The formation energy and density of states near the Fermi level of crystals of space group R3m

What follows is a table of 10 crystals of space group R3m together with their formation energy and density of states near the Fermi level. The values are not measured but calculated, using LDA as implemented in SIESTA 5.4.2.

| crystal | formation energy (eV/atom) | DOS within 0.2 eV of the Fermi level (states/eV per atom) |
|---|---|---|
| Si5Sn3 | 0.13 | 0.040 |
| In5Sb4N | 0.09 | 0.174 |
| Si4Ge5Sn | 0.06 | 0.065 |
| Zr2Si3GeC4 | -0.05 | 0.191 |
| In2SbP | -0.09 | 0.045 |
| Pt2TeS | -0.28 | 0.527 |
| TiGePTe2 | -0.37 | 0.436 |
| Ti4VC2N3 | -1.76 | 0.380 |
| Ti4NbC2N3 | -1.77 | 0.367 |
| Ti4TaC2N3 | -1.78 | 0.359 |

The formation energy broadly moves against the density of states near the Fermi level, so that crystals whose density of states near the Fermi level is higher tend to have a formation energy that is lower. A departure from this tendency is seen for Pt2TeS and Ti4TaC2N3. Of the two, Pt2TeS has the higher density of states near the Fermi level, 0.527 states/eV per atom compared with 0.359 states/eV per atom, whereas its formation energy, -0.28 eV/atom, is higher than the -1.78 eV/atom of Ti4TaC2N3. The comparison of In5Sb4N with In2SbP also runs against the trend. With a density of states near the Fermi level of 0.174 states/eV per atom, In5Sb4N exceeds the 0.045 states/eV per atom of In2SbP and thus has the higher density of states near the Fermi level, but its formation energy (0.09 eV/atom) is higher than the value of -0.09 eV/atom obtained for In2SbP. In the series Ti4VC2N3 0.380 states/eV per atom, Ti4NbC2N3 0.367 states/eV per atom, Ti4TaC2N3 0.359 states/eV per atom, where only one element changes as one moves down a group of the periodic table, the density of states near the Fermi level falls at each step. A mean density of states near the Fermi level of 0.099 states/eV per atom is found for the 3 crystals that contain silicon, and of 0.327 states/eV per atom for the rest. The highest density of states near the Fermi level in the table belongs to Pt2TeS and the lowest to Si5Sn3, the two values being 0.527 states/eV per atom and 0.040 states/eV per atom.